This table gathers calculated minimum direct gap, mean nearest-neighbour distance and density for 13 crystals that contain indium. The calculations were done in GPAW with SCAN. Unlike the other columns, the mean atomic mass is not calculated here but taken from the formula.

```
crystal                minimum direct gap (eV)  mean nearest-neighbour distance (Å)  mean atomic mass (u)  density (g/cm³)
In2SiF6 (Fm-3m)                            4.2                                 2.00                    41            4.071
GaInN2 (P3m1)                              0.6                                 2.01                    53            6.528
Sc2InN3 (P-3m1)                            2.5                                 2.26                    41            5.813
InN (rock salt)                            1.3                                 2.32                    64            8.529
Al2GaInP4 (Cm)                             2.1                                 2.38                    45            3.481
Al3InP4 (P-43m)                            2.1                                 2.40                    40            3.075
AlGa2InP4 (P-4m2)                          1.8                                 2.40                    51            3.882
AlInAsP (Pmm2)                             1.5                                 2.45                    62            4.287
InP (zinc blende)                          1.0                                 2.55                    73            4.759
In2AsP (R3m)                               0.4                                 2.57                    84            5.208
HfInAu (half-Heusler)                      1.2                                 2.76                   163           12.571
ZrInAu (half-Heusler)                      1.0                                 2.78                   134           10.097
In2Te5 (I4/m)                              1.3                                 2.85                   124            5.847
```

On the whole, the mean atomic mass goes up with the density: where the density is higher, the mean atomic mass tends to be higher too. The tendency does not hold everywhere. Compare GaInN2 and InP: the density is 6.528 g/cm³ for GaInN2 and 4.759 g/cm³ for InP, while the mean atomic mass is 53 u for GaInN2 and 73 u for InP, so the mean atomic mass of GaInN2 is lower. Because density equals the mean atomic mass over the volume per atom, a crystal with heavier atoms can still be the less dense one if those atoms take up enough room. This is what happens for InP, with a volume per atom of 25.435 Å³ against 13.516 Å³ for GaInN2. Sc2InN3 (5.813 g/cm³) and In2Te5 (5.847 g/cm³) match closely in density. In mean atomic mass they are clearly apart, with 41 u and 124 u.